This table contains 11 point defects in crystals that contain antimony. Their change in volume per atom and distance to the site's neighbours were computed in the unnamed plane-wave code with PBEsol.

```
crystal      crystal structure                                                                defect  change in volume (%)  mean distance to neighbours (Å)
Mg3Sb2                   P-3m1  In-doped, −1.5% biaxial strain in the (0001) plane, cell of 45 atoms                   0.6                            3.094
InSb                  wurtzite                                            Te-doped, cell of 36 atoms                   0.8                            2.936
Sb                        R-3m                                                              3.12% Au                  -2.4                            2.898
Ga4In2Sb5As                 Pm                                                                10% Sn                  -0.3                            2.712
In6SbAs2P3                P31m                                             S-doped, cell of 36 atoms                   0.7                            2.673
FeNiSb                     R3m                                            Au-doped, cell of 24 atoms                   3.1                            2.663
In5Sb2P3                  Imm2                                             S-doped, cell of 30 atoms                   1.0                            2.655
Al2Ga5Sb7                 Imm2                                            Si-doped, cell of 28 atoms                   0.6                            2.632
Ga2SbAs                  P-4m2                       25% Sn, +2.4% biaxial strain in the (001) plane                   0.2                            2.603
Ga4SbAsP2                  R3m                                            Se-doped, cell of 32 atoms                   1.2                            2.555
AlGa2SbAs2                P3m1                                                              5.56% Zn                  -0.4                            2.506
```

Across these crystals, the change in volume per atom gives no clear indication of the distance to the site's neighbours.